# Films with (11-20) faces: calculated ionisation energy, band gap and electron affinity

For 11 films with (11-20) faces, the ionisation energy, band gap and electron affinity were calculated with MS2 in VASP 6.6.1. The values are collected in the following table. The crystal structures used in these calculations had previously been relaxed with PBEsol.

| crystal | crystal structure | film | ionisation energy (eV) | band gap (eV) | electron affinity (eV) |
|---|---|---|---|---|---|
| LaYO3(11-20) | P3m1 | 7.6 Å | 4.208 | 3.087 | 1.121 |
| MgAlGaO4(11-20) | R3m | 6.3 Å | 6.293 | 2.875 | 3.418 |
| AlGaPN(11-20) | P3m1 | 3.5 Å | 5.707 | 2.579 | 3.128 |
| AlBN2(11-20) | P3m1 | 5.7 Å | 5.129 | 2.526 | 2.603 |
| In3SbAsP(11-20) | P3m1 | 4.3 Å | 5.182 | 1.564 | 3.617 |
| TiSiC2(11-20) | P3m1 | 9.7 Å | 4.308 | 1.143 | 3.166 |
| Al2GaP2N(11-20) | P3m1 | 5.5 Å | 5.511 | 0.885 | 4.626 |
| Sn2SeS(11-20) | R-3m | 8.3 Å | 4.630 | 0.817 | 3.813 |
| AlIn4AsP4(11-20) | R3m | 6.2 Å | 5.429 | 0.722 | 4.706 |
| LiSbTe2(11-20) | R-3m | 8.5 Å | 4.710 | 0.683 | 4.027 |
| AlBBiAs(11-20) | R3m | 5.9 Å | 4.532 | 0.177 | 4.356 |

Of all entries, MgAlGaO4(11-20) shows the highest ionisation energy and LaYO3(11-20) the lowest, with values of 6.293 eV and 4.208 eV. Knowing the electron affinity of a crystal in this table gives no clear indication of its ionisation energy. The 3 crystals that contain gallium have a mean ionisation energy of 5.837 eV, while the others average 4.766 eV. AlGaPN(11-20) and TiSiC2(11-20) differ little in electron affinity (3.128 eV and 3.166 eV) but markedly in ionisation energy (5.707 eV and 4.308 eV).